Films that contain oxygen, minimum direct gap and surface energy

The table holds the minimum direct gap and surface energy of 9 films that contain oxygen. All values are my own calculations with PBEsol, run in VASP 6.6.1.

```
crystal        crystal structure    film  minimum direct gap (eV)  surface energy (J/m²)
AlAgO2(11-20)           P6_3/mmc   5.8 Å                    1.559                    1.3
GeO2(110)                 rutile   6.3 Å                    1.758                    0.9
MgO(110)               rock salt   6.0 Å                    1.982                    2.3
MgZnO2(010)               Pmc2_1   5.6 Å                    2.081                    1.3
HfTiO4(001)                 P2_1  15.2 Å                    2.548                    2.7
KAgSiO3(001)                C2/c   5.0 Å                    2.667                    0.1
TiO2(10-11)               P3_221   3.9 Å                    2.675                    0.5
ZnBeO2(110)                I-42d   6.0 Å                    2.974                    1.3
ScTaO4(001)                 P2_1  15.4 Å                    3.246                    1.8
```

As far as I can tell, the minimum direct gap and the surface energy vary independently in this table.